The table below gives the maximum atomic spin moment and degree of spin polarisation near the Fermi level for 11 crystals of space group R3m. All values were obtained from r2SCAN calculations carried out in VASP 6.6.1. The structures entering the calculations were taken from an earlier relaxation with PBE.

| crystal | max. spin moment of an atom (μB) | degree of spin polarisation (%) |
|---|---|---|
| CdNiSe2 | 1.16 | 32.5 |
| AlCoAg | 1.56 | 4.4 |
| Al2CoNi | 1.70 | 45.1 |
| TiCrCN | 2.54 | 46.2 |
| Fe3CoN | 2.57 | 50.4 |
| Fe3GeSn | 2.57 | 33.4 |
| Fe2CoNi | 2.82 | 71.3 |
| Fe3Ni3Pt | 3.04 | 67.5 |
| FeAgSO | 3.41 | 12.6 |
| LuFeCoO4 | 4.05 | 100.0 |
| Mn2PBr | 4.40 | 71.6 |

Of all entries, the maximum atomic spin moment is largest for Mn2PBr, at 4.40 μB, and smallest for CdNiSe2, at 1.16 μB. In general, the degree of spin polarisation near the Fermi level increases with the maximum atomic spin moment, so that a larger maximum atomic spin moment mostly goes along with a higher degree of spin polarisation near the Fermi level. For FeAgSO and TiCrCN the trend is reversed: FeAgSO has the larger maximum atomic spin moment of the two (3.41 μB against 2.54 μB), while its degree of spin polarisation near the Fermi level is lower (12.6 % against 46.2 %).